For 10 crystals that contain copper, I calculated the volume per atom, Young's modulus, longitudinal speed of sound and transverse speed of sound with r2SCAN as implemented in the unnamed code. The results are collected in the following table.

```
crystal        structure  volume per atom (Å³)  Young's modulus (GPa)  longitudinal speed of sound (km/s)  transverse speed of sound (km/s)
Al2CuRu           P4/mmm                  13.1                 246.38                                 6.6                             3.755
Al3Cu               C2/m                  14.7                 119.67                                 6.4                             3.343
CuSnPF            P4/mmm                  17.2                 100.96                                 4.8                             2.649
InCuO2              R-3m                  13.7                 108.77                                 5.5                             2.492
Ni2CuSn3            R-3c                  17.4                 128.01                                 4.6                             2.390
AlInCu2Se4           I-4                  23.1                  70.84                                 4.4                             2.256
TaCu3S4            I-42m                  18.7                  63.36                                 4.6                             2.036
Cu2HgSnTeSeS2         Cm                  24.3                  57.95                                 3.8                             1.877
Cu2BrCl            P-4m2                  20.9                  29.80                                 3.7                             1.482
InCu7O4             C2/m                  14.1                  22.49                                 4.1                             1.124
```

Cu2HgSnTeSeS2 has the largest volume per atom in the table, at 24.3 Å³, while the smallest volume per atom, 13.1 Å³, belongs to Al2CuRu. As a rule, though with some exceptions, I find a lower longitudinal speed of sound for crystals whose volume per atom is larger. This does not hold for Ni2CuSn3 and InCu7O4. Although the volume per atom of Ni2CuSn3 is larger (17.4 Å³ compared with 14.1 Å³), its longitudinal speed of sound of 4.6 km/s is higher than the 4.1 km/s of InCu7O4.